For each of 14 films that contain tin, the table gives work function, mean nearest-neighbour distance and surface energy. Values are results of PBEsol calculations carried out with VASP 6.6.1.

<table>
<tr><th>crystal</th><th>crystal structure</th><th>film</th><th>work function (eV)</th><th>mean nearest-neighbour distance (Å)</th><th>surface energy (J/m²)</th></tr>
<tr><td>PbSnS2(100)</td><td>C2/m</td><td>14.4 Å</td><td>4.049</td><td>2.76</td><td>0.5</td></tr>
<tr><td>Tl2NiSnTe4(100)</td><td>I-42m</td><td>4.2 Å</td><td>4.622</td><td>2.75</td><td>0.3</td></tr>
<tr><td>InPdSn2(11-20)</td><td>P-3m1</td><td>6.7 Å</td><td>4.374</td><td>2.73</td><td>0.8</td></tr>
<tr><td>AlAuSn2(11-20)</td><td>P-3m1</td><td>9.0 Å</td><td>4.303</td><td>2.70</td><td>0.6</td></tr>
<tr><td>PdSn4(001)</td><td>Ccce</td><td>9.6 Å</td><td>4.440</td><td>2.69</td><td>0.8</td></tr>
<tr><td>PdSn(100)</td><td>Pnma</td><td>12.2 Å</td><td>4.446</td><td>2.67</td><td>1.4</td></tr>
<tr><td>RhSn(001)</td><td>P2_13</td><td>7.7 Å</td><td>4.492</td><td>2.63</td><td>1.2</td></tr>
<tr><td>IrSn(10-10)</td><td>NiAs type</td><td>3.5 Å</td><td>4.657</td><td>2.59</td><td>1.5</td></tr>
<tr><td>NiCu2Sn(010)</td><td>P2_1/m</td><td>8.6 Å</td><td>4.685</td><td>2.55</td><td>1.2</td></tr>
<tr><td>Ni2CuSn(100)</td><td>Ama2</td><td>8.5 Å</td><td>4.764</td><td>2.52</td><td>1.4</td></tr>
<tr><td>CoCuSn2(10-10)</td><td>P-3m1</td><td>6.9 Å</td><td>4.286</td><td>2.49</td><td>1.2</td></tr>
<tr><td>TiCo2Sn(110)</td><td>Heusler</td><td>6.4 Å</td><td>4.412</td><td>2.49</td><td>1.8</td></tr>
<tr><td>Fe3Sn(0001)</td><td>P6_3/mmc</td><td>4.3 Å</td><td>4.586</td><td>2.45</td><td>1.6</td></tr>
<tr><td>SiSnC(11-20)</td><td>P3m1</td><td>5.5 Å</td><td>4.762</td><td>1.99</td><td>1.4</td></tr>
</table>

TiCo2Sn(110) has the highest surface energy in this set (1.8 J/m²). The lowest value is that of Tl2NiSnTe4(100) (0.3 J/m²). Crystals with a higher surface energy tend to have a smaller mean nearest-neighbour distance, though not in every case. IrSn(10-10) and CoCuSn2(10-10) do not follow this tendency. IrSn(10-10) has the higher surface energy (1.5 J/m² against 1.2 J/m²), but its mean nearest-neighbour distance (2.59 Å) is larger than that of CoCuSn2(10-10) (2.49 Å). One more exception is given by PdSn(100) and NiCu2Sn(010). Although the surface energy of PdSn(100) is higher (1.4 J/m² compared with 1.2 J/m²), the mean nearest-neighbour distance of PdSn(100) is larger (2.67 Å compared with 2.55 Å).